### Crystals of space group Imm2: transverse speed of sound, estimated Vickers hardness and band gap

Below are the transverse speed of sound, estimated Vickers hardness and band gap of 7 crystals of space group Imm2. All values come from calculations with LDA in CP2K. The band gaps here come from LDA, which usually gives values smaller than measured.

| crystal | transverse speed of sound (km/s) | estimated Vickers hardness (GPa) | band gap (eV) |
|---|---|---|---|
| GaB2P3 | 5.441 | 17 | 0.4 |
| Al3PN2 | 5.295 | 13 | 0.0 |
| Si2Ge2SnC | 3.752 | 11 | 0.0 |
| Ga3As2P | 3.122 | 7 | 0.8 |
| Al3Sb2As | 2.890 | 5 | 1.1 |
| Ga3Sb2P | 2.724 | 6 | 0.2 |
| In3Sb2P | 2.132 | 4 | 0.0 |

In this table, the estimated Vickers hardness and the band gap show no clear relation.